## Computed formation energy and mean nearest-neighbour distance for crystals of three elements

The table lists the formation energy and mean nearest-neighbour distance of 9 crystals of three elements, calculated with MACE-MPA-0 in MACE. The mean atomic mass column derives from the formula of each crystal, not from the calculations.

| crystal | structure | mean atomic mass (u) | formation energy (eV/atom) | mean nearest-neighbour distance (Å) |
|---|---|---|---|---|
| Au3SbO4 | P-43n | 97.08 | -0.29 | 2.119 |
| Al2CoNi | Imm2 | 42.90 | -0.63 | 2.472 |
| Fe3Mo3Sn2 | R-3m | 86.60 | 0.20 | 2.620 |
| TaNbRu2 | Pmmm | 119.00 | -0.26 | 2.759 |
| ScTaO4 | P2_1 | 48.32 | -3.32 | 2.034 |
| Y3GaN4 | Pm-3m | 49.06 | -1.17 | 2.405 |
| ZrTiO4 | I4_1/a | 33.85 | -3.34 | 1.912 |
| AlGaO3 | Cm | 28.94 | -2.57 | 1.841 |
| Zn3BeTe4 | Cc | 89.44 | -0.45 | 2.574 |

TaNbRu2 has the largest mean nearest-neighbour distance in the table, at 2.759 Å, and AlGaO3 the smallest, at 1.841 Å. Where the formation energy is higher, the mean nearest-neighbour distance is mostly larger too. Counter to this tendency, the mean nearest-neighbour distance of Au3SbO4 (2.119 Å) is smaller than that of Al2CoNi (2.472 Å), even though the formation energy of Au3SbO4 is higher (-0.29 eV/atom vs -0.63 eV/atom).